Longitudinal speed of sound, transverse speed of sound and elastic constant C44 across crystals that contain sodium

We run MACE-MPA-0 calculations in MACE 0.3.16 on 12 crystals that contain sodium and collect their longitudinal speed of sound, transverse speed of sound and elastic constant C44 in the table below.

| crystal | structure | longitudinal speed of sound (km/s) | transverse speed of sound (km/s) | C44 (GPa) |
|---|---|---|---|---|
| Cs2NaLaCl6 | P4/mmm | 3.0 | 1.71 | 6.6 |
| Na2AgSn | P6_3/mmc | 3.2 | 1.66 | 11.9 |
| NaGa6Pd | P4/mmm | 3.5 | 1.67 | 17.2 |
| K3NaTe2O6 | P-3 | 3.6 | 2.00 | 10.7 |
| Na4PtO4 | I4/m | 3.6 | 1.92 | 13.9 |
| Na3SbO4 | P-43n | 4.5 | 2.29 | 9.9 |
| NaBiO3 | R3c | 4.6 | 2.54 | 48.1 |
| Na2VBiO6 | R3 | 4.8 | 2.33 | 25.3 |
| Na2Li2TaNb3O12 | R3 | 5.6 | 3.10 | 38.2 |
| NaLaTa2O6 | Fm-3m | 6.0 | 2.77 | 31.4 |
| NaLuZr2O6 | Fm-3m | 6.8 | 3.48 | 44.0 |
| Na2TaNbO6 | P4/mmm | 7.6 | 4.29 | 72.7 |

If we compare any two crystals, the one with the higher transverse speed of sound most often has the higher longitudinal speed of sound as well. Cs2NaLaCl6 breaks this: its transverse speed of sound is 1.71 km/s against 1.66 km/s for Na2AgSn, so it has the higher transverse speed of sound, yet its longitudinal speed of sound of 3.0 km/s is lower than the 3.2 km/s of Na2AgSn. Averaging the transverse speed of sound over the 3 crystals that contain tantalum gives 3.39 km/s. Over the remaining crystals it gives 2.18 km/s. Of all these crystals, Na2AgSn shows the lowest transverse speed of sound at 1.66 km/s, while Na2TaNbO6 reaches 4.29 km/s, the highest transverse speed of sound here.